The band gap and mean nearest-neighbour distance of films with (11-20) faces that contain fluorine as calculated

Calculations with PBEsol in the unnamed code supply the band gap and mean nearest-neighbour distance of 13 films with (11-20) faces that contain fluorine, and the table collects the results.

| crystal | crystal structure | film | band gap (eV) | mean nearest-neighbour distance (Å) |
|---|---|---|---|---|
| Ba3Ni3Br4F14(11-20) | – | 11 Å, Br at the surface | 0.00 | 2.02 |
| MnNiF6(11-20) | R-3 | 7.4 Å | 0.00 | 1.80 |
| BaNiF6(11-20) | – | 11 Å, F at the surface | 1.07 | 1.90 |
| Sr4Ca6S5F10(11-20) | – | 10 Å, Sr at the surface | 2.82 | 2.43 |
| RbSbF6(11-20) | R-3 | 3.9 Å | 5.60 | 2.01 |
| Ca2SF2(11-20) | – | 10 Å, Ca at the surface | 3.11 | 2.37 |
| KSrCO3F(11-20) | P-6m2 | 13.1 Å | 3.74 | 1.82 |
| Rb3Sr3C3S2O7F3(11-20) | – | 8 Å, S at the surface | 3.12 | 1.87 |
| Ba3Ni3Cl4F14(11-20) | – | 11 Å, Cl at the surface | 0.00 | 2.01 |
| InF3(11-20) | R-3c | 5.4 Å | 3.52 | 2.00 |
| GaInF6(11-20) | R-3 | 10.3 Å | 3.27 | 1.89 |
| Ca6Zn4S5F10(11-20) | – | 10 Å, Zn at the surface | 2.52 | 2.15 |
| RbSrCO3F(11-20) | – | 8 Å, O at the surface | 3.62 | 1.84 |

Comparing the mean nearest-neighbour distance with the band gap across the table, we find no consistent pattern connecting them. Ba3Ni3Br4F14(11-20) and InF3(11-20) have nearly the same mean nearest-neighbour distance, 2.02 Å and 2.00 Å, yet their band gap differs clearly, at 0.00 eV and 3.52 eV respectively.